**Gap between filled and empty levels and change in volume per atom of point defects in crystals that contain silicon**

The table gives calculated gap between filled and empty levels and change in volume per atom for 11 point defects in crystals that contain silicon. The calculations were done in the unnamed plane-wave code at the r2SCAN+D4 level.

\begin{tabular}{lrrrr}
\hline
crystal & crystal structure & defect & gap between filled and empty levels (eV) & change in volume (\%) \\
\hline
MgSiP2 & I-42d & Ga-doped, cell of 64 atoms & 0.000 & 0.41 \\
SiO2 & P4\_12\_12 & P-doped, cell of 48 atoms & 0.000 & 1.40 \\
Ca2SiO4 & I4/mmm & 2.78\% Se & 4.201 & 4.63 \\
SiS2 & I-42d & Bi-doped, cell of 48 atoms & 0.300 & 2.89 \\
ZnCu2SiSe4 & Pmn2\_1 & 12.5\% Cd & 0.954 & 0.77 \\
ZnSiN2 & Pna2\_1 & In-doped, cell of 32 atoms & 0.000 & 3.06 \\
SiN2 & Pa-3 & Cl-doped, cell of 48 atoms & 0.269 & 2.47 \\
BaSi2 & Pnma & 3.12\% Cl & 0.532 & 0.22 \\
CdCuAgSiTe4 & I-4 & Bi-doped, cell of 40 atoms & 0.036 & 2.47 \\
Mg2SiO4 & spinel & As-doped, cell of 28 atoms & 0.000 & 9.14 \\
Sr3SiO & Pnma & S-doped, cell of 40 atoms & 0.819 & 4.07 \\
\hline
\end{tabular}

Comparing the change in volume per atom with the gap between filled and empty levels does not show a clear pattern for these crystals.